Here we summarize revPBE+D3(BJ) calculations in CP2K of the band gaps for 7 crystals of space group R3m that contain arsenic. We took the structures as relaxed with PBEsol and did not relax them again. The mean atomic mass is not a result of the calculations. It follows directly from the formula.

| crystal | band gap (eV) | mean atomic mass (u) |
|---|---|---|
| Al4GaAs4P | 1.36 | 50.83 |
| Ga5AsP4 | 1.37 | 54.74 |
| Al5SbAs4 | 0.70 | 55.64 |
| Al4GaSbAs4 | 0.59 | 59.91 |
| GaAlAs2 | 0.88 | 61.64 |
| Al4GaBiAs4 | 0.00 | 68.63 |
| AlGa2In2As5 | 0.00 | 77.07 |

A similar mean atomic mass does not mean a similar band gap. For Ga5AsP4 and Al5SbAs4 the mean atomic mass is 54.74 u and 55.64 u, but the band gap is 1.37 eV and 0.70 eV. On the whole, a higher mean atomic mass goes with a smaller band gap, but not in every case. Compare Ga5AsP4 and Al4GaAs4P. The mean atomic mass is higher for Ga5AsP4 (54.74 u against 50.83 u), but the band gap of Ga5AsP4 is larger (1.37 eV against 1.36 eV), contrary to the trend.